# Calculated minimum direct gap and surface energy for films with (110) faces

For 11 films with (110) faces, the minimum direct gap and surface energy given below were calculated with PBEsol using the unnamed plane-wave code.

```
crystal	crystal structure	film	minimum direct gap (eV)	surface energy (J/m²)
Sc4InN5(110)	C2/m	12.1 Å	0.923	2.6
LiGe2N3(110)	Cmc2_1	9.6 Å	2.518	1.5
WSiO4(110)	I4_1md	6.5 Å	0.356	1.2
SiGeO4(110)	C222_1	10.0 Å	3.862	1.0
Li4HN(110)	I4_1/a	6.8 Å	1.877	0.9
LiH(110)	rock salt	7.0 Å	2.695	0.8
Ga2GeTe(110)	I-42d	8.4 Å	0.919	0.6
InAs(110)	zinc blende	10.8 Å	0.635	0.6
K2O(110)	antifluorite	6.7 Å	1.154	0.4
CdSiBi2(110)	I-42d	4.6 Å	0.446	0.4
SrCl2(110)	fluorite	17.1 Å	4.662	0.3
```

No clear link between minimum direct gap and surface energy can be seen in these values. Averaged over the 3 crystals that contain nitrogen, the surface energy is 1.7 J/m². For the remaining crystals the mean is 0.7 J/m².